The table lists distance to the site's neighbours, maximum gap near the Fermi level and change in volume per atom for 16 silicon-doped crystals, calculated at the r2SCAN level with the unnamed code.

```
crystal      crystal structure                      defect  mean distance to neighbours (Å)  max. gap near the Fermi level (eV)  change in volume (%)
ScTaO4                    P2/c  Si-doped, cell of 24 atoms                             2.27                                 1.8                 5.210
GaAlN2                    P3m1  Si-doped, cell of 48 atoms                             2.21                                 0.3                 3.372
BAs                zinc blende  Si-doped, cell of 54 atoms                             2.27                                 1.3                 1.783
Al3GaO6                     Cm  Si-doped, cell of 40 atoms                             1.65                                 4.5                 1.373
Al2O3                      R3m  Si-doped, cell of 35 atoms                             1.89                                 4.7                 1.302
BeS                zinc blende  Si-doped, cell of 54 atoms                             2.25                                 1.5                 0.846
MgAlInSe4                  I-4  Si-doped, cell of 56 atoms                             2.29                                 2.2                 0.832
MgSe                 rock salt  Si-doped, cell of 54 atoms                             2.77                                 0.9                 0.343
Al3Ga2As5                  R3m  Si-doped, cell of 30 atoms                             2.41                                 1.0                 0.226
Ag5PS4Cl2                 Amm2  Si-doped, cell of 48 atoms                             2.13                                 1.8                 0.024
VCr2AlO6                    R3  Si-doped, cell of 40 atoms                             1.82                                 0.6                -0.176
Ga4In3As2P5                 Cm  Si-doped, cell of 28 atoms                             2.44                                 1.0                -0.269
Ga3InCu4O8                P2/m  Si-doped, cell of 32 atoms                             1.85                                 0.8                -0.339
GeSe2                    I-42d  Si-doped, cell of 48 atoms                             2.29                                 2.0                -0.376
Al2GaB2N5                  R3m  Si-doped, cell of 40 atoms                             1.73                                 3.0                -0.827
In2S3                     R-3c  Si-doped, cell of 30 atoms                             2.43                                 0.7                -1.514
```

Sorting by change in volume per atom reveals no consistent pattern in the maximum gap near the Fermi level.